### Calculated minimum direct gaps of crystals of two elements

The table below lists the minimum direct gaps of 13 crystals of two elements, calculated with G0W0@LDA in ABINIT 10.8.3. All structures were first relaxed using PBEsol, and the present calculations were performed on these relaxed structures. The mean atomic mass given in the table is not a calculated quantity. It follows directly from the chemical formula.

| crystal | structure | minimum direct gap (eV) | mean atomic mass (u) |
|---|---|---|---|
| CsBr | rock salt | 6.756 | 106 |
| Rb2Se | antifluorite | 3.551 | 83 |
| HfO2 | P4_2/nmc | 6.596 | 70 |
| LiI | rock salt | 6.166 | 67 |
| BaF2 | fluorite | 10.109 | 58 |
| SrO | rock salt | 5.473 | 52 |
| SnO2 | rutile | 2.707 | 50 |
| CuCl | rock salt | 3.162 | 49 |
| Li2Te | antifluorite | 4.552 | 47 |
| SrH2 | fluorite | 4.771 | 30 |
| NaF | rock salt | 11.095 | 21 |
| MgH2 | rutile | 6.466 | 9 |
| LiH | rock salt | 4.617 | 4 |

No consistent tendency in the minimum direct gap can be read from the mean atomic mass for this set of crystals. Among the crystals in the table, NaF has the largest minimum direct gap, at 11.095 eV, and SnO2 has the smallest minimum direct gap, at 2.707 eV.